This table covers 11 crystals of two elements. Their band gaps come from DD-RSH-CAM calculations run in VASP. The crystal structures were relaxed beforehand with HSE06. The mean atomic mass column is derived from each formula rather than computed.

\begin{tabular}{lrrr}
\hline
crystal & structure & mean atomic mass (u) & band gap (eV) \\
\hline
BeO & P4\_2/mnm & 12.5 & 11.42 \\
SiO2 & I-42d & 20.0 & 11.23 \\
SiO2 & P4\_12\_12 & 20.0 & 10.84 \\
SnO2 & I-42d & 50.2 & 6.69 \\
ZrO2 & Pca2\_1 & 41.1 & 6.47 \\
ScN & zinc blende & 29.5 & 4.07 \\
SnS2 & I-42d & 60.9 & 3.68 \\
GaN & wurtzite & 41.9 & 3.65 \\
GaN & zinc blende & 41.9 & 3.45 \\
CdSe & wurtzite & 95.7 & 1.69 \\
PbS2 & Fd-3m & 90.4 & 1.38 \\
\hline
\end{tabular}

The largest band gap in the table belongs to BeO, at 11.42 eV, and the smallest to PbS2, at 1.38 eV. As the band gap increases, the mean atomic mass mostly decreases.

Compare SnO2 with ScN: the band gap is 6.69 eV against 4.07 eV, while the mean atomic mass is 50.2 u against 29.5 u, so SnO2 has the higher mean atomic mass despite the larger band gap. Split by whether they contain oxygen, the crystals differ in mean band gap: 9.33 eV for those 5, 2.99 eV for the others.